Crystals that contain aluminium: minimum direct gaps

Below are 13 crystals that contain aluminium. Their minimum direct gaps were calculated with WC. The program was FLEUR MaX-R8.1. The crystal structures were relaxed beforehand with LDA. The column with the mean atomic mass needs no calculation. The formula determines it.

| crystal | structure | mean atomic mass (u) | minimum direct gap (eV) |
|---|---|---|---|
| Al3BN4 | P-43m | 18.5 | 3.295 |
| Al2CS | R3m | 24.5 | 1.670 |
| GaAl3N4 | P-43m | 25.8 | 3.366 |
| Al3AsP2 | P3m1 | 36.3 | 2.407 |
| ScAlInN3 | C2/m | 38.1 | 2.615 |
| AlGa5N6 | P3m1 | 38.3 | 2.307 |
| AlGaIn2O6 | P-6m2 | 42.2 | 2.355 |
| La2AlGaO6 | R-3 | 47.1 | 4.310 |
| AlGa2InS6 | R3 | 47.4 | 1.290 |
| LuAlGa2S6 | R3 | 53.4 | 1.230 |
| TaMnAlCo | F-43m | 80.5 | 0.164 |
| GaAlSb2 | P-4m2 | 85.1 | 0.552 |
| AlIn2Sb3 | P3m1 | 103.7 | 0.344 |

Compare the mean atomic mass with the minimum direct gap. Where the mean atomic mass is higher, the minimum direct gap tends to be smaller. Not every pair follows the trend. For La2AlGaO6, the mean atomic mass is 47.1 u and the minimum direct gap is 4.310 eV. For Al2CS, they are 24.5 u and 1.670 eV. So La2AlGaO6 has the higher mean atomic mass but the larger minimum direct gap.